**Table of work function and surface energy for films with (100) faces that contain arsenic**

For this report I calculated the work function and surface energy of 16 films with (100) faces that contain arsenic with PBEsol, using Quantum ESPRESSO, and the results are collected in the table.

| crystal | crystal structure | film | work function (eV) | surface energy (J/m²) |
|---|---|---|---|---|
| TaNbAsP(100) | Imm2 | 10.1 Å | 4.76 | 2.676 |
| Ta2AsP(100) | Imm2 | 6.7 Å | 4.82 | 2.668 |
| TaAs(100) | I4_1md | 8.6 Å | 4.83 | 2.582 |
| NbAs(100) | I4_1md | 8.6 Å | 4.64 | 2.568 |
| MnAs(100) | Pnma | 5.4 Å | 4.70 | 2.017 |
| TaAs2(100) | C2/m | 8.1 Å | 4.69 | 1.695 |
| Fe2As(100) | P4/nmm | 8.9 Å | 4.68 | 1.694 |
| NbAs2(100) | C2/m | 8.1 Å | 4.65 | 1.613 |
| CaCoNiAs2(100) | I-4m2 | 4.0 Å | 4.65 | 1.026 |
| CaPd2As2(100) | I4/mmm | 4.3 Å | 4.23 | 0.844 |
| SrPd2As2(100) | I4/mmm | 4.4 Å | 3.87 | 0.815 |
| CaCoAgAs2(100) | I-4m2 | 6.2 Å | 4.10 | 0.806 |
| BaNi2As2(100) | I4/mmm | 8.2 Å | 3.69 | 0.794 |
| AlGa2As2N(100) | I-4m2 | 7.5 Å | 4.75 | 0.621 |
| AlGa2Sb2As(100) | I-4m2 | 8.0 Å | 4.48 | 0.542 |
| K5Sr2As3(100) | I4/mmm | 8.1 Å | 2.47 | 0.413 |

Of all the crystals in the table, TaAs(100) has the largest work function (4.83 eV) and K5Sr2As3(100) the smallest (2.47 eV). In general I found that a higher surface energy goes together with a larger work function, but not in every case. For NbAs(100) and AlGa2As2N(100), the relation is reversed. The surface energy of NbAs(100) is higher (2.568 J/m² against 0.621 J/m²), but its work function is smaller (4.64 eV against 4.75 eV). SrPd2As2(100) and AlGa2Sb2As(100) also do not follow the pattern. With 0.815 J/m², SrPd2As2(100) has the higher surface energy of the two (AlGa2Sb2As(100) has 0.542 J/m²), but its work function is smaller: 3.87 eV for SrPd2As2(100) and 4.48 eV for AlGa2Sb2As(100).